## Point defects in crystals that contain silicon: calculated gap between filled and empty levels and maximum atomic spin moment

Using HSE06 in the unnamed code, we calculate the gap between filled and empty levels and maximum atomic spin moment for each of 12 point defects in crystals that contain silicon. The table shows the values. A relaxation with PBEsol provides the crystal structures for these calculations.

| crystal | crystal structure | defect | gap between filled and empty levels (eV) | max. spin moment of an atom (μB) |
|---|---|---|---|---|
| Si2GeN4 | Pm | Ge vacancy (site 1 of 2), cell of 41 atoms | 0.68 | 0.877 |
| Ca3SiO5 | R3m | Ca vacancy (site 1 of 3), cell of 26 atoms | 0.87 | 0.790 |
| K2Ag2SiGeO6 | C2 | Ni-doped, cell of 36 atoms | 1.83 | 0.914 |
| TiSi2Ge3N8 | Pm | C-doped, cell of 42 atoms | 1.97 | 0.376 |
| Mg3ZnSi4N8 | P1 | N interstitial, cell of 33 atoms | 2.19 | 0.200 |
| SiGeO4 | Cmmm | Ag-doped, −1.5% biaxial strain in the (001) plane, cell of 48 atoms | 1.49 | 0.328 |
| Ti2Pt2SiGe | P-4m2 | Pt-on-Ge antisite, −0.75% biaxial strain in the (001) plane, cell of 48 atoms | 0.00 | 0.189 |
| SiSnSe2S2 | C2 | 25% Cl | 0.81 | 0.168 |
| LuScSi2O7 | C2 | P-doped, cell of 33 atoms | 2.19 | 0.320 |
| SiO2 | P1 | Sb-doped, cell of 48 atoms | 2.18 | 0.207 |
| ZrHf2Si3N8 | P1 | N vacancy (site 1 of 8), cell of 27 atoms | 1.02 | 0.055 |
| SiC | zinc blende | In-doped, cell of 54 atoms | 0.00 | 0.096 |

We find no clear link between maximum atomic spin moment and gap between filled and empty levels here. Among the crystals that contain oxygen, 5 in all, the mean gap between filled and empty levels is 1.71 eV. For the rest it is 0.95 eV.